## Calculated elastic constant C12, shear modulus and density of crystals of three elements

This table gathers calculated values of elastic constant C12, shear modulus and density for 14 crystals of three elements. The calculations used PBE and were run in the unnamed plane-wave code.

| crystal | C12 (GPa) | shear modulus (GPa) | density (g/cm³) |
|---|---|---|---|
| CdHg2S3 (P3m1) | 40.68 | 16.0 | 6.34 |
| Ba6GaN5 (P6_3/mcm) | 47.83 | 13.0 | 5.30 |
| GaInO3 (R3m) | 140.54 | 70.9 | 6.45 |
| Si3SnC2 (P3m1) | 37.18 | 63.0 | 3.92 |
| TiSi2C3 (I-4m2) | 45.54 | 85.7 | 3.40 |
| Ga2In3N5 (R3m) | 89.09 | 62.5 | 6.42 |
| InCuSe2 (I-42d) | 44.62 | 21.7 | 5.49 |
| LiAl2Co (Heusler) | 83.68 | 70.0 | 3.96 |
| Ga2PN (P3m1) | 71.70 | 54.4 | 4.75 |
| Y3GaN4 (P-43m) | 104.15 | 33.0 | 4.90 |
| NbMoN2 (P-3m1) | 213.66 | 207.0 | 8.60 |
| TiMo2N3 (P-3m1) | 172.34 | 218.0 | 7.85 |
| ZnAl2Se4 (I-4) | 25.79 | 24.1 | 4.16 |
| Ti2MnFe (P4/mmm) | 107.05 | 83.9 | 6.55 |

The elastic constant C12 and the density broadly rise together: where the elastic constant C12 is higher, the density is mostly higher. For LiAl2Co and CdHg2S3 the pattern is reversed: LiAl2Co leads in elastic constant C12 (83.68 GPa against 40.68 GPa), yet its density is lower (3.96 g/cm³ against 6.34 g/cm³).